## Computed mean nearest-neighbour distance, formation energy and density for crystals that contain silicon

Using SevenNet at the SevenNet-0 level, we obtained the mean nearest-neighbour distance, formation energy and density of 19 crystals that contain silicon, as listed below.

<table>
<tr><th>crystal</th><th>structure</th><th>mean nearest-neighbour distance (Å)</th><th>formation energy (eV/atom)</th><th>density (g/cm³)</th></tr>
<tr><td>Ta2W2Si5Ge3</td><td>Pm</td><td>2.64</td><td>−0.263</td><td>10.066</td></tr>
<tr><td>Pd7PtSi4</td><td>Pmm2</td><td>2.49</td><td>−0.624</td><td>9.945</td></tr>
<tr><td>IrSi</td><td>P2_13</td><td>2.47</td><td>−0.631</td><td>13.356</td></tr>
<tr><td>Si3Ge2Sn</td><td>P3m1</td><td>2.46</td><td>0.057</td><td>4.098</td></tr>
<tr><td>Si3Sn</td><td>Cm</td><td>2.42</td><td>0.118</td><td>3.623</td></tr>
<tr><td>Si4Sn</td><td>Cm</td><td>2.40</td><td>0.081</td><td>3.378</td></tr>
<tr><td>Ni4Pt4Si7Ge</td><td>Pm</td><td>2.36</td><td>−0.579</td><td>9.496</td></tr>
<tr><td>Ni3Si2Ge</td><td>Pm</td><td>2.35</td><td>−0.367</td><td>6.878</td></tr>
<tr><td>FeCoNi2Si8</td><td>Cm</td><td>2.32</td><td>−0.427</td><td>4.810</td></tr>
<tr><td>CoNi2Si6</td><td>P-3m1</td><td>2.31</td><td>−0.419</td><td>4.821</td></tr>
<tr><td>CoSi</td><td>Pnma</td><td>2.31</td><td>−0.573</td><td>6.131</td></tr>
<tr><td>Si2GeC</td><td>P3m1</td><td>2.05</td><td>0.385</td><td>3.692</td></tr>
<tr><td>ZrSiC2</td><td>Cm</td><td>1.99</td><td>−0.129</td><td>4.477</td></tr>
<tr><td>K2Sr2Si2O7</td><td>P-3</td><td>1.91</td><td>−2.569</td><td>3.032</td></tr>
<tr><td>MgSiN2</td><td>Pna2_1</td><td>1.84</td><td>−1.222</td><td>3.077</td></tr>
<tr><td>Zr2SiGeO8</td><td>I-4m2</td><td>1.78</td><td>−2.813</td><td>4.831</td></tr>
<tr><td>Ti2SiPbO8</td><td>P3m1</td><td>1.76</td><td>−2.342</td><td>2.529</td></tr>
<tr><td>SnSiO4</td><td>C222_1</td><td>1.69</td><td>−2.093</td><td>3.278</td></tr>
<tr><td>SiO2</td><td>I-4</td><td>1.62</td><td>−2.842</td><td>1.992</td></tr>
</table>

Crystals with a larger mean nearest-neighbour distance tend to have a higher density as well. For Si4Sn and Zr2SiGeO8, the trend does not hold: the mean nearest-neighbour distance is 2.40 Å for Si4Sn and 1.78 Å for Zr2SiGeO8, whereas the density is 3.378 g/cm³ and 4.831 g/cm³, respectively, so the density of Si4Sn is lower. Nor does the tendency hold for Si3Sn and CoSi. Here the mean nearest-neighbour distance of Si3Sn, 2.42 Å, is larger than the 2.31 Å of CoSi, but the corresponding density values are 3.623 g/cm³ and 6.131 g/cm³, so the density of Si3Sn is lower. For Si4Sn and Ni4Pt4Si7Ge, the mean nearest-neighbour distance is nearly identical (2.40 Å, 2.36 Å), while the density differs clearly (3.378 g/cm³, 9.496 g/cm³). Among the crystals listed, the largest mean nearest-neighbour distance is found for Ta2W2Si5Ge3, at 2.64 Å, while SiO2 has the smallest, at 1.62 Å.